**Lithium interstitials: maximum shift of a host atom and maximum gap near the Fermi level**

I calculated the maximum shift of a host atom and maximum gap near the Fermi level of 9 lithium interstitials with r2SCAN, using VASP 6.6.1, and put the results in the table below.

| crystal | crystal structure | defect | max. shift of a host atom (Å) | max. gap near the Fermi level (eV) |
|---|---|---|---|---|
| Ga5InAs6 | P3m1 | Li interstitial, cell of 37 atoms | 0.08 | 0.523 |
| In3AsP2 | P3m1 | Li interstitial, cell of 25 atoms | 0.08 | 0.672 |
| Si6Ge | C2/m | Li interstitial, cell of 29 atoms | 0.09 | 0.739 |
| WO3 | ReO3 type | Li interstitial, cell of 33 atoms | 0.04 | 1.048 |
| Si3GeO8 | Cmmm | Li interstitial, cell of 25 atoms | 0.16 | 4.683 |
| ZrHfGe2O8 | I-4 | Li interstitial, cell of 25 atoms | 0.18 | 4.704 |
| Li3AsO4 | Pmn2_1 | Li interstitial, cell of 33 atoms | 0.34 | 4.865 |
| LaCl3 | P6_3/m | Li interstitial, cell of 25 atoms | 0.15 | 4.877 |
| SiO2 | P4_12_12 | Li interstitial, cell of 25 atoms | 0.17 | 6.024 |

I get the largest maximum gap near the Fermi level for the Li interstitial in SiO2, 6.024 eV, and the smallest maximum gap near the Fermi level for the Li interstitial in Ga5InAs6, 0.523 eV. Crystals with a larger maximum gap near the Fermi level mostly have a larger maximum shift of a host atom as well, though not in every case. One case that doesn't fit is the Li interstitial in LaCl3 compared with the Li interstitial in ZrHfGe2O8. The maximum gap near the Fermi level of the Li interstitial in LaCl3 is 4.877 eV and that of the Li interstitial in ZrHfGe2O8 is 4.704 eV, but the maximum shift of a host atom of the Li interstitial in LaCl3 (0.15 Å) is smaller than the 0.18 Å of the Li interstitial in ZrHfGe2O8. I find almost equal maximum gap near the Fermi level values for the Li interstitial in Li3AsO4 and the Li interstitial in LaCl3, 4.865 eV and 4.877 eV, but a clear gap in the maximum shift of a host atom, 0.34 Å against 0.15 Å.